Data set: crystals of space group R32 and their band gaps

Below are 11 crystals of space group R32. Their band gaps were computed at the WC level with GPAW. The crystal structures were relaxed beforehand with PBE. The calculations do not produce the mean atomic mass. That value is fixed by the composition of each crystal.

| crystal | band gap (eV) | mean atomic mass (u) |
|---|---|---|
| SiO2 | 6.3 | 20.03 |
| LaLuAl2O6 | 4.9 | 46.38 |
| LaYAl2O6 | 4.5 | 37.78 |
| GeO2 | 3.0 | 34.88 |
| SnO2 | 2.2 | 50.24 |
| KLiNb2O6 | 1.8 | 32.78 |
| GaInO3 | 1.3 | 46.51 |
| RbHg2BO3F2 | 1.0 | 64.83 |
| In5Sn | 0.0 | 115.47 |
| Ge5Sn | 0.0 | 80.31 |
| Au5Sn | 0.0 | 183.93 |

Look at SiO2 6.3 eV, GeO2 3.0 eV, SnO2 2.2 eV. The crystals differ only in one element, which descends its group. The band gap decreases throughout. There is a general trend between the band gap and the mean atomic mass. It is not strict, but a larger band gap mostly means a lower mean atomic mass. An exception to the trend: LaLuAl2O6 has a larger band gap than KLiNb2O6 (4.9 eV against 1.8 eV), but a higher mean atomic mass (46.38 u against 32.78 u).